Screening results: band gap, effective electron mass and effective hole mass for crystals that contain sulfur

The table below lists the band gap, effective electron mass and effective hole mass of 11 crystals that contain sulfur, all calculated with PBEsol in VASP 6.6.1.

| crystal | band gap (eV) | electron mass (mₑ) | hole mass (mₑ) |
|---|---|---|---|
| TaNbS5 (Pmm2) | 0.49 | 0.747 | 1.519 |
| MgCd2HgS4 (P3m1) | 0.75 | 0.106 | 0.283 |
| Ga4Ge2SeS (I-4) | 0.49 | 0.038 | 0.131 |
| Na3AsSe2S2 (P2_1) | 0.77 | 0.493 | 0.823 |
| AlAgTeS (I2_12_12_1) | 0.95 | 0.170 | 0.475 |
| Ag3PS3 (R3c) | 0.98 | 0.445 | 0.518 |
| Zn4Te3S (Cc) | 0.87 | 0.114 | 0.232 |
| Au2S (Pn-3m) | 1.94 | 0.187 | 0.404 |
| Pb5TeS4 (I-4m2) | 0.38 | 0.647 | 0.568 |
| ScAgS2 (R3m) | 1.00 | 0.655 | 0.421 |
| Mg3Zn5Se4S4 (Pm) | 1.79 | 0.155 | 0.389 |

TaNbS5 stands out with the largest effective electron mass in the table (0.747 mₑ), and Ga4Ge2SeS has the smallest effective electron mass (0.038 mₑ). Sorting the table by effective electron mass shows that the effective hole mass mostly increases along with it, in the sense that a larger effective electron mass tends to go with a larger effective hole mass. Not every crystal fits, though. ScAgS2 has an effective electron mass of 0.655 mₑ against 0.493 mₑ for Na3AsSe2S2, but its effective hole mass, at 0.421 mₑ, is smaller than the 0.823 mₑ of Na3AsSe2S2.

Keep in mind that these calculations say nothing about whether every crystal here can be made. Some are known only on paper.